Calculated density and lattice parameter a for crystals with the rutile structure that contain oxygen

We calculate the density and lattice parameter a of 18 crystals with the rutile structure that contain oxygen with PBE, running CP2K, and collect the results in this table.

```
crystal  density (g/cm³)  a (Å)
SiO2               4.137   4.23
ZrO2               5.181   4.91
WO2               10.736   4.98
RuO2               6.875   4.53
IrO2              11.473   4.52
PtO2              11.025   4.59
RhO2               6.948   4.54
TaO2              10.005   4.96
OsO2              11.360   4.50
VO2                4.586   4.59
MgO2               2.574   4.78
NbO2               5.711   4.97
PdO2               6.801   4.58
SnO2               6.476   4.85
GeO2               5.840   4.51
TiO2               4.147   4.64
PbO2               8.870   5.10
TeO2               5.828   5.13
```

We see no clear link between the lattice parameter a and the density across this table. With lattice parameters a of 4.53 Å and 4.50 Å, RuO2 and OsO2 are almost alike in this respect. Their densities, 6.875 g/cm³ and 11.360 g/cm³, are not. The lattice parameter a climbs at each step of the series SiO2 4.23 Å, GeO2 4.51 Å, SnO2 4.85 Å, PbO2 5.10 Å, in which one element descends its group.

As a rule, PBE slightly overestimates volumes, so the densities it gives are slightly too low.